### A comparison of band gaps among crystals that contain tellurium

This screening covered 10 crystals that contain tellurium. Their band gaps were computed with LDA in GPAW and are collected in the table. The atomic positions and cell shapes had already been relaxed with HSE06, not with the method used for these calculations. The mean atomic mass depends only on the formula, so it is not a result of the calculations.

| crystal | structure | mean atomic mass (u) | band gap (eV) |
|---|---|---|---|
| Pb3TeSe2 | P2/m | 151 | 0.2 |
| SnPbTeSe | Pm | 133 | 0.4 |
| Ag2SnTe2Se | Cmc2_1 | 111 | 0.0 |
| GeTe2 | P4_12_12 | 109 | 0.4 |
| CdAg2SnTe3S | P1 | 108 | 0.0 |
| AlAgTe2 | I-42d | 98 | 1.0 |
| Li3VTe4 | P-43m | 73 | 0.9 |
| Zn6TeS5 | P31m | 57 | 1.5 |
| Mg2TeS | Cm | 52 | 1.8 |
| Mg5TeSe2S2 | Cm | 47 | 1.6 |

- There is a general trend for the band gap to fall as the mean atomic mass rises, although it does not hold for every crystal.
- Compare SnPbTeSe and CdAg2SnTe3S. The mean atomic mass of SnPbTeSe (133 u) is higher than that of CdAg2SnTe3S (108 u), but the band gap of SnPbTeSe (0.4 eV) is larger than that of CdAg2SnTe3S (0.0 eV).
- Among the crystals that contain tin, 3 in number, the mean band gap is 0.1 eV, against 1.1 eV among the others.